Listed here are 14 point defects in crystals that contain aluminium, each with its distance to the site's neighbours, maximum gap near the Fermi level and change in volume per atom as calculated in the unnamed plane-wave code at the r2SCAN level.

\begin{tabular}{lrrrrr}
\hline
crystal & crystal structure & defect & mean distance to neighbours (Å) & max. gap near the Fermi level (eV) & change in volume (\%) \\
\hline
Al2O3 & R-3c & 4.17\% Br & 2.2906 & 6.02 & 7.26 \\
LaAlO3 & Imma & Ge-doped, cell of 40 atoms & 1.8803 & 4.16 & 0.36 \\
Sr3Al2O6 & I4/mmm & S-doped, cell of 44 atoms & 2.2161 & 2.00 & 3.75 \\
Al4CO4 & Cmc2\_1 & 6.25\% Pb & 2.2763 & 1.84 & 2.61 \\
ScAl2N3 & P6\_3mc & 16.7\% C & 2.0956 & 1.80 & 3.12 \\
Al4C3 & R-3m & In-doped, cell of 63 atoms & 2.0643 & 1.76 & 1.18 \\
AlInP2 & P3m1 & Ga-doped, cell of 36 atoms & 2.4119 & 1.67 & -0.03 \\
Al4As3P & Amm2 & Hg-doped, cell of 64 atoms & 2.5856 & 1.57 & 0.62 \\
AlGa4InN6 & Cm & C-doped, cell of 36 atoms & 2.0014 & 1.53 & 0.72 \\
GaAl3As4 & Amm2 & Sn-doped, cell of 64 atoms & 2.6179 & 1.32 & 0.82 \\
Al3Ga2Sb5 & C2 & Si-doped, cell of 30 atoms & 2.6421 & 1.09 & 0.62 \\
Al3In4Sb7 & Cm & Ge-doped, cell of 42 atoms & 2.6132 & 0.74 & -0.97 \\
AlGa4InAs6 & Cm & Sn-doped, cell of 36 atoms & 2.6091 & 0.56 & 1.52 \\
AlAgTe2 & I-42d & 25\% Sn & 2.9212 & 0.39 & 4.34 \\
\hline
\end{tabular}

Of all the crystals in the table, Al2O3 with 4.17% Br has the largest maximum gap near the Fermi level at 6.02 eV, while AlAgTe2 with 25% Sn has the smallest at 0.39 eV. Crystals with a larger maximum gap near the Fermi level mostly have a smaller distance to the site's neighbours, although the trend is not strict. Al2O3 with 4.17% Br and C-doped AlGa4InN6 break the pattern: Al2O3 with 4.17% Br has the larger maximum gap near the Fermi level of the two (6.02 eV versus 1.53 eV), and still its distance to the site's neighbours (2.2906 Å) is larger than that of C-doped AlGa4InN6 (2.0014 Å). Averaged over the 4 crystals that contain oxygen, the maximum gap near the Fermi level is 3.50 eV, compared with 1.24 eV for the rest.